The following table contains density, maximum zone-centre phonon frequency without LO shift and minimum optical phonon frequency for 7 crystals that contain tin. The values were calculated with VASP at the optB86b-vdW level.

```
crystal     structure  density (g/cm³)  max. phonon at Γ, no LO shift (cm⁻¹)  min. optical phonon at Γ (cm⁻¹)
TiSnS4          P-3m1            3.879                                   366                             27.1
In2Sn    antifluorite            6.224                                   103                             88.7
SnO            P4/nmm            6.331                                   449                            112.0
Ca3SnO          Pm-3m            3.843                                   304                            115.2
SiSn3C4         P-43m            6.122                                   682                            136.5
Mg2Sn    antifluorite            3.564                                   214                            188.6
Li2Sn    antifluorite            3.137                                   276                            274.7
```

The density ranges from 3.137 g/cm³ for Li2Sn to 6.331 g/cm³ for SnO. Crystals with a higher minimum optical phonon frequency tend to have a lower density. An exception is formed by SnO and TiSnS4: the minimum optical phonon frequency of SnO (112.0 cm⁻¹) is higher than that of TiSnS4 (27.1 cm⁻¹), yet its density (6.331 g/cm³) is higher than that of TiSnS4 (3.879 g/cm³).